Using VASP 6.6.1 with PBEsol, the band gap and heat capacity at 300 K were calculated for 8 crystals that contain selenium. The table shows the results.

```
crystal          band gap (eV)  isobaric heat capacity at 300 K (J/(K·mol of atoms))
MgSe (wurtzite)            2.5                                                  23.0
Cd4SeS3 (Cm)               0.9                                                  23.4
MgZn2Se3 (P3m1)            1.4                                                  23.5
HgCdSe2 (R3m)              0.0                                                  24.2
Y2SeS (P4/mmm)             0.0                                                  24.3
In2Se3 (R-3c)              0.0                                                  24.4
Hg2TeSe (R3m)              0.0                                                  24.5
Te5Se (P1)                 0.0                                                  24.8
```

At the top of the range of heat capacity at 300 K is Te5Se with 24.8 J/(K·mol of atoms). At the bottom is MgSe with 23.0 J/(K·mol of atoms). In most cases, a crystal with a larger band gap has a lower heat capacity at 300 K. Compare MgZn2Se3 with Cd4SeS3. The band gap of MgZn2Se3 is larger (1.4 eV against 0.9 eV), while its heat capacity at 300 K is higher (23.5 J/(K·mol of atoms) against 23.4 J/(K·mol of atoms)). Compared with measurement, band gaps from PBEsol are usually too small.